Computed minimum direct gaps of crystals that contain boron

The following 9 crystals that contain boron were calculated with LAK in VASP 6.6.1, and the table reports their minimum direct gaps. The geometries were taken from an earlier relaxation performed with rev-vdW-DF2. The mean atomic mass column follows from the formula of each crystal and is included for reference.

| crystal | mean atomic mass (u) | minimum direct gap (eV) |
|---|---|---|
| B2CS (P3m1) | 16.42 | 4.5 |
| BN (P6_3/mmc) | 12.41 | 4.3 |
| AlBN2 (Pmm2) | 16.45 | 3.6 |
| AlB5N6 (Amm2) | 13.76 | 3.6 |
| AlB3N4 (Pmm2) | 14.43 | 3.5 |
| Al3B5N8 (Pmm2) | 15.44 | 3.5 |
| BP (P-6m2) | 20.89 | 1.0 |
| ScBN2 (Pmm2) | 20.95 | 1.0 |
| BSbN2 (P3m1) | 40.15 | 0.7 |

The minimum direct gaps range from 0.7 eV for BSbN2 to 4.5 eV for B2CS. A larger minimum direct gap usually goes with a lower mean atomic mass in this table. One departure concerns B2CS and AlB5N6. The minimum direct gap is 4.5 eV for B2CS and 3.6 eV for AlB5N6, while the mean atomic mass is 16.42 u and 13.76 u respectively, so the mean atomic mass of B2CS is higher despite the larger minimum direct gap.